# Mean nearest-neighbour distance, interlayer binding energy and layer spacing computed for sheets that contain tellurium

The table lists mean nearest-neighbour distance, interlayer binding energy and layer spacing for 10 sheets that contain tellurium, calculated with MACE-MPA-0+D3(BJ) in MACE.

```
crystal                       form  mean nearest-neighbour distance (Å)  binding energy of the two layers (J/m²)  layer spacing (Å)
Sb2Te3     turned 180°, Te over Sb                                3.026                                   0.4752            10.1349
Sb2Te2Se   turned 180°, Te over Sb                                2.950                                   0.4569             9.9102
BiSbTe2Se     parallel, Te over Se                                3.013                                   0.4497             9.9661
Ga2TeSe       parallel, Te over Ga                                2.508                                   0.3427             8.0912
MoTeSe     turned 180°, Te over Se                                2.605                                   0.3329             7.4084
BiSbTe3    turned 180°, Te over Te                                3.049                                   0.2680            11.2772
InSbTe2Se     parallel, Te over Te                                2.921                                   0.2679            10.6299
Bi2Te2Se   turned 180°, Te over Te                                3.052                                   0.2648            11.0286
ScSbTeSe2  turned 180°, Te over Se                                2.806                                   0.2560            10.5003
HgPbTe2       parallel, Te over Te                                2.899                                   0.1869             9.0244
```

A larger mean nearest-neighbour distance tends to go with a larger layer spacing, with some exceptions. The trend does not hold for Sb2Te2Se and ScSbTeSe2. Sb2Te2Se has the larger mean nearest-neighbour distance, 2.950 Å against 2.806 Å, but its layer spacing is smaller, 9.9102 Å against 10.5003 Å.

The mean layer spacing is 10.4031 Å among the 6 crystals that contain antimony and 8.8881 Å among the others. The largest layer spacing belongs to BiSbTe3, at 11.2772 Å. The smallest layer spacing belongs to MoTeSe, at 7.4084 Å.